**Calculated density of states near the Fermi level and maximum atomic spin moment of crystals of space group P-4m2**

Using Quantum ESPRESSO 7.5, we computed the density of states near the Fermi level and maximum atomic spin moment of 18 crystals of space group P-4m2 at the PBE level. The results are listed in the table. The mean atomic mass listed in the table is not a calculated quantity but follows directly from the chemical formula.

```
crystal	DOS within 0.2 eV of the Fermi level (states/eV per atom)	mean atomic mass (u)	max. spin moment of an atom (μB)
MnCoPd3Pt3	1.2	127.30	3.868
Hf2CoPt3Si4	0.6	111.35	0.635
La2CoCuSb4	0.7	110.92	1.104
Fe2Co3Au3	0.8	109.92	3.018
FeCoNi3Pt3	1.2	109.51	3.083
Fe2Co3Pt3	0.8	109.22	3.045
Fe2Ni3Pt3	0.8	109.13	3.168
CrFeNi3Pt3	1.1	108.64	3.124
MnFe3CoPt3	0.7	108.33	3.545
CrTl2Ni3Se4	0.9	95.27	2.634
Sc3V3Tl2C2	0.6	72.05	0.858
Hf2CoNi3Si4	0.6	70.43	0.478
Nb3Ga2Fe3C2	0.7	60.97	2.044
Fe2Co3Ni3	0.8	58.07	2.788
RbGaCuN2	0.4	49.35	0.373
TiNbS4	0.7	44.84	0.453
TiNbO4	0.6	34.13	0.368
VFeN2	0.7	33.70	0.375
```

The density of states near the Fermi level and the maximum atomic spin moment are positively correlated: where the density of states near the Fermi level is higher, the maximum atomic spin moment is usually larger too. Comparing CrTl2Ni3Se4 and MnFe3CoPt3 shows a deviation from this behaviour, since CrTl2Ni3Se4 combines a higher density of states near the Fermi level (0.9 states/eV per atom against 0.7 states/eV per atom) with a maximum atomic spin moment that is smaller (2.634 μB against 3.545 μB). The maximum atomic spin moment ranges from 0.368 μB for TiNbO4 to 3.868 μB for MnCoPd3Pt3. For the 7 crystals that contain platinum, we obtain a mean maximum atomic spin moment of 2.924 μB, while the rest average 1.318 μB.